# Volume per atom and density for a set of crystals of space group P4/mmm

Table 1 lists the volume per atom and density of 11 crystals of space group P4/mmm, calculated at the SevenNet-l3i5 level with SevenNet 0.13.0. Mean atomic masses were taken from the formulas and are not results of the calculations.

```
crystal	volume per atom (Å³)	density (g/cm³)	mean atomic mass (u)
Mn2CoNi	11.906	7.9	56.9
Al5Pt	15.847	5.8	55.0
Sr2TaSnO6	13.992	6.8	57.1
La2HfNiO6	13.138	7.7	61.1
BaSn2PbS6	25.802	5.0	77.4
Nb2CN	11.252	7.8	53.0
LiMg14SbO16	10.109	3.7	22.7
TiPbSeO2	16.716	7.3	73.2
TaO2F	15.539	6.2	58.0
NbGaPb2O6	13.176	8.5	67.3
Zr3HfO8	11.262	7.1	48.3
```

Of all entries, BaSn2PbS6 has the largest volume per atom (25.802 Å³) and LiMg14SbO16 the smallest (10.109 Å³). Crystals with a larger volume per atom tend to have a higher mean atomic mass as well. For Al5Pt and La2HfNiO6, the trend does not hold: the volume per atom is 15.847 Å³ for Al5Pt and 13.138 Å³ for La2HfNiO6, whereas the mean atomic mass is 55.0 u and 61.1 u, respectively, so the mean atomic mass of Al5Pt is lower. The 3 crystals that contain lead have a mean volume per atom of 18.565 Å³, compared with 12.881 Å³ for the rest.